## Calculated maximum atomic spin moment and change in volume per atom of point defects in crystals that contain nickel

Below, 11 point defects in crystals that contain nickel are compared by their maximum atomic spin moment and change in volume per atom. Every entry is a calculated result, obtained with PBE in VASP.

| crystal | crystal structure | defect | max. spin moment of an atom (μB) | change in volume (%) |
|---|---|---|---|---|
| FeNiPt2 | P4/mmm | 25% Cu | 3.14 | -0.485 |
| Fe3Ni2 | P4/mmm | 25% Co | 2.65 | 0.125 |
| FeNi4Ru3 | R-3m | 6.25% Co | 2.60 | 0.069 |
| Fe7Ni | Im-3m | Au-doped, cell of 32 atoms | 2.59 | 2.379 |
| Ni3Ag3Sn2 | P-4m2 | 16.7% Fe | 2.35 | 0.634 |
| Ni3TeO6 | R3 | Li-doped, cell of 40 atoms | 1.52 | -0.698 |
| CdNiS2 | P3m1 | 25% Ga | 0.84 | -3.169 |
| Ni7Pt | Fm-3m | 14.3% Au | 0.61 | 7.010 |
| NiSi | Pnma | 25% Fe | 0.58 | -1.134 |
| Al4CoNi3 | Fmmm | 12.5% Cd | 0.56 | 3.804 |
| NiMoSi | half-Heusler | Pd-doped, cell of 24 atoms | 0.00 | 1.713 |

Knowing the maximum atomic spin moment of a crystal in this table says little about its change in volume per atom. The change in volume per atom ranges from -3.169 % for CdNiS2 with 25% Ga to 7.010 % for Ni7Pt with 14.3% Au.